# Band gaps of crystals of three elements

For 10 crystals of three elements we calculated the band gaps with r2SCAN in the unnamed plane-wave code, and the table collects those values. Keep in mind that the mean atomic mass comes from the formula, not from the calculations.

```
crystal     structure  mean atomic mass (u)  band gap (eV)
Ba2MgH6         P-3m1                  33.9            3.4
GaAlN2           P3m1                  31.2            3.4
Sr2TeO         P4/mmm                  79.7            1.8
ZnSnP2   chalcopyrite                  61.5            1.2
ScCrC2       P6_3/mmc                  30.2            0.0
ZrBrCl3           R3m                  55.5            4.5
LaOF           P4/nmm                  58.0            5.0
Cr2AlC       P6_3/mmc                  35.7            0.0
LiNbO3            R-3                  29.6            4.5
EuNiGe3          I4mm                  85.7            0.0
```

Take the 3 crystals that contain oxygen. Their mean band gap is 3.8 eV. For the remaining crystals it's 1.8 eV. Knowing the band gap of a crystal in this table doesn't really tell you much about its mean atomic mass.